Crystals of space group I-4m2: density, lattice parameter a and minimum direct gap

Calculations with MS2 in GPAW gave the density, lattice parameter a and minimum direct gap of 9 crystals of space group I-4m2. The table below shows the results. Unlike the other values, the mean atomic mass follows directly from the formula.

```
crystal   density (g/cm³)  mean atomic mass (u)  a (Å)  minimum direct gap (eV)
GaB2P3              3.567                    31   3.38                     0.97
Al2GaP3             2.913                    36   3.88                     2.28
AlGa2P3             3.476                    43   3.88                     2.20
AlIn2P3             4.074                    58   4.06                     1.80
Al3SbAs2            3.911                    59   4.13                     1.69
Ga3SbAs2            5.371                    80   4.13                     0.42
ZnCd2Se3            5.527                    88   4.19                     1.06
ZrHfSe4             6.150                    98   5.30                     0.53
Cd2PbSe3            5.821                   111   4.43                     1.16
```

Crystals with a higher density mostly have a smaller minimum direct gap. Compare AlIn2P3 and GaB2P3. The density is 4.074 g/cm³ for AlIn2P3 and 3.567 g/cm³ for GaB2P3. The minimum direct gap is 1.80 eV for AlIn2P3 and 0.97 eV for GaB2P3. So AlIn2P3 has the higher density but the larger minimum direct gap. Al2GaP3 has the largest minimum direct gap in the table (2.28 eV). The smallest belongs to Ga3SbAs2 (0.42 eV).